## Calculated elastic constant C11, minimum direct gap and longitudinal speed of sound for crystals of space group R3m

Calculated with PBEsol in VASP, the elastic constant C11, minimum direct gap and longitudinal speed of sound of 7 crystals of space group R3m are collected in the table below.

| crystal | C11 (GPa) | minimum direct gap (eV) | longitudinal speed of sound (km/s) |
|---|---|---|---|
| LuScNi2Sb2 | 202.2 | 1.09 | 4.9 |
| Ti2NiPtGe2 | 264.7 | 1.21 | 5.5 |
| ZnAlAsSe | 120.8 | 1.33 | 5.0 |
| Zn2SeS | 121.2 | 1.43 | 4.8 |
| MgZn3Se2S2 | 108.2 | 1.53 | 4.9 |
| Li2Ag2BrCl3 | 54.6 | 2.42 | 3.5 |
| CsBrO3 | 38.6 | 3.92 | 2.7 |

Crystals with a higher longitudinal speed of sound mostly have a smaller minimum direct gap. The tendency fails for ZnAlAsSe and LuScNi2Sb2. Although ZnAlAsSe has the higher longitudinal speed of sound, 5.0 km/s against 4.9 km/s, its minimum direct gap of 1.33 eV is larger than the 1.09 eV of LuScNi2Sb2.